Each row is one of 9 crystals that contain magnesium, and the columns give its volume per atom and minimum optical phonon frequency as calculated with PET-OMat-S using UPET 0.3.1.

```
crystal              volume per atom (Å³)  min. optical phonon at Γ (cm⁻¹)
Mg4PbBi2P2 (P4/mmm)                 28.74                           -58.30
Mg2HgSe3 (P-3m1)                    22.34                           -53.19
MgBe3HgS5 (R3m)                     18.27                            36.20
MgGeAs2 (Pna2_1)                    25.65                            51.27
SrYMg4 (P6_3mc)                     28.22                            58.61
Mg2InTl (F-43m)                     25.75                            70.55
Mg2CdCuO4 (Pm)                      13.23                            72.54
MgCd3Co2O6 (P31m)                   14.56                            75.33
MgBe2N2 (P-3m1)                      7.74                           311.97
```

As a rule, the larger the volume per atom, the lower the minimum optical phonon frequency, though not without exceptions. Not every pair follows this. For SrYMg4 and Mg2HgSe3 the volume per atom is 28.22 Å³ and 22.34 Å³, and the minimum optical phonon frequency is 58.61 cm⁻¹ and -53.19 cm⁻¹, so SrYMg4 has the larger volume per atom but the higher minimum optical phonon frequency. Mg2InTl and MgBe3HgS5 also break the trend. Of the two, Mg2InTl has the larger volume per atom, 25.75 Å³ compared with 18.27 Å³, yet its minimum optical phonon frequency, 70.55 cm⁻¹, is higher than that of MgBe3HgS5, 36.20 cm⁻¹. Among these crystals, MgBe2N2 has the smallest volume per atom (7.74 Å³) and Mg4PbBi2P2 the largest (28.74 Å³). Negative entries here are imaginary frequencies written as negative numbers. Each one shows that the structure is not stable in this form. Calculations like these do not tell us whether all of these crystals can be made. Some of them exist only on paper.